We start from a table of 11 crystals that contain zirconium. The columns give the volume per atom, Poisson's ratio and transverse speed of sound, which were obtained from PET-OMat-S calculations run in UPET.

| crystal | volume per atom (Å³) | Poisson's ratio | transverse speed of sound (km/s) |
|---|---|---|---|
| Zr3WN4 (Pm-3m) | 11.6 | 0.32 | 3.4 |
| Zr2TiMoB8 (Pmmm) | 9.4 | 0.17 | 5.9 |
| Zr2Ru3MoSi3 (Amm2) | 15.4 | 0.30 | 3.4 |
| ZrNbCN (I4_1md) | 11.9 | 0.25 | 4.6 |
| Zr2BC (P-3m1) | 13.8 | 0.25 | 4.3 |
| CaZrC4 (C2/m) | 13.1 | 0.31 | 3.4 |
| ZrSe (NiAs type) | 20.0 | 0.22 | 3.5 |
| ZrSi5Ge4C2 (Cm) | 18.6 | 0.31 | 3.1 |
| ZrTiSi (P-62m) | 17.7 | 0.27 | 3.7 |
| ZrHf2C2N (C2/m) | 12.4 | 0.21 | 4.0 |
| Sc2ZrNbAg4 (Pmm2) | 19.5 | 0.36 | 1.9 |

The Poisson's ratio ranges from 0.17 for Zr2TiMoB8 up to 0.36 for Sc2ZrNbAg4. As a rule, a higher Poisson's ratio tends to come with a lower transverse speed of sound in this table, though not in every case. A departure from this is found for ZrNbCN and ZrHf2C2N. Although the Poisson's ratio of ZrNbCN is higher (0.25 versus 0.21), its transverse speed of sound is higher (4.6 km/s versus 4.0 km/s).